The table below gives the ionisation energy, minimum direct gap, electron affinity and mean nearest-neighbour distance of 8 films with (0001) faces, as calculated with WC in SIESTA.

| crystal | crystal structure | film | ionisation energy (eV) | minimum direct gap (eV) | electron affinity (eV) | mean nearest-neighbour distance (Å) |
|---|---|---|---|---|---|---|
| GeO2(0001) | P3_121 | 5.6 Å | 8.1 | 1.87 | 6.31 | 1.7241 |
| Ga2Se3(0001) | R-3c | 8.8 Å | 6.0 | 0.69 | 5.47 | 2.5801 |
| Rh2O3(0001) | R-3c | 7.0 Å | 4.8 | 0.34 | 4.50 | 1.9700 |
| In2O3(0001) | R-3c | 4.9 Å | 5.8 | 1.32 | 4.48 | 2.0523 |
| Si3N4(0001) | P6_3/m | 7.3 Å | 5.8 | 1.77 | 4.00 | 1.6901 |
| Y3GaO6(0001) | – | 10 Å, Ga at the surface | 6.5 | 3.94 | 2.63 | 2.0711 |
| Y3AlO6(0001) | – | 10 Å, Al at the surface | 6.4 | 4.20 | 2.28 | 2.0497 |
| Y2O3(0001) | – | 10 Å, Y at the surface | 3.6 | 3.25 | 0.48 | 2.1586 |

The electron affinity ranges from 0.48 eV for Y2O3(0001) to 6.31 eV for GeO2(0001). As a rule, the minimum direct gap and the electron affinity move in opposite directions in this table, although individual crystals may depart from this.

An exception is found in GeO2(0001) and Rh2O3(0001). The minimum direct gap of GeO2(0001) is larger (1.87 eV against 0.34 eV), but its electron affinity, at 6.31 eV, is larger than that of Rh2O3(0001), at 4.50 eV. Averaged over the 3 crystals that contain yttrium, the electron affinity amounts to 1.80 eV. For the others, the average is 4.95 eV.